All values of mean nearest-neighbour distance and surface energy in the table refer to 14 films that contain cadmium and were computed with SevenNet at the SevenNet-l3i5 level.

```
crystal	crystal structure	film	mean nearest-neighbour distance (Å)	surface energy (J/m²)
Cd2SiSnP4(100)	I-4	8.6 Å	2.3749	0.672
Cd5Se4S(11-20)	R3m	4.3 Å	2.5615	0.225
HfCdO3(001)	C2/m	21.2 Å	2.0701	0.853
Zn4CdSe5(100)	I-4m2	6.2 Å	2.4631	0.364
Cd5Se2S3(11-20)	R3m	4.2 Å	2.5040	0.247
CdGeP2(110)	I-42d	4.0 Å	2.3432	0.482
Cd3Te2Se(010)	Imm2	6.7 Å	2.7332	0.210
AlInCdO4(11-20)	R3m	5.0 Å	1.9609	0.929
ScCd3(0001)	P6_3/mmc	9.6 Å	3.0200	0.650
ScInCdO4(11-20)	R3m	8.7 Å	2.1034	0.897
Cd3TeSeS(100)	Imm2	6.6 Å	2.6194	0.271
ZnCdNiSn(11-20)	P3m1	8.4 Å	2.5233	0.691
CdS(10-10)	wurtzite	7.2 Å	2.4855	0.296
Mg3Cd3Te2SeS3(10-10)	P31m	6.5 Å	2.5169	0.297
```

Among the crystals in the table, AlInCdO4(11-20) has the highest surface energy (0.929 J/m²), whereas Cd3Te2Se(010) has the lowest (0.210 J/m²). Across the table, the mean nearest-neighbour distance generally runs opposite to the surface energy: where the surface energy is higher, the mean nearest-neighbour distance is usually smaller. Not all pairs follow the trend. For ScCd3(0001), the surface energy is higher than for Cd5Se2S3(11-20) (0.650 J/m² against 0.247 J/m²), while the mean nearest-neighbour distance of ScCd3(0001) (3.0200 Å) is larger than that of Cd5Se2S3(11-20) (2.5040 Å).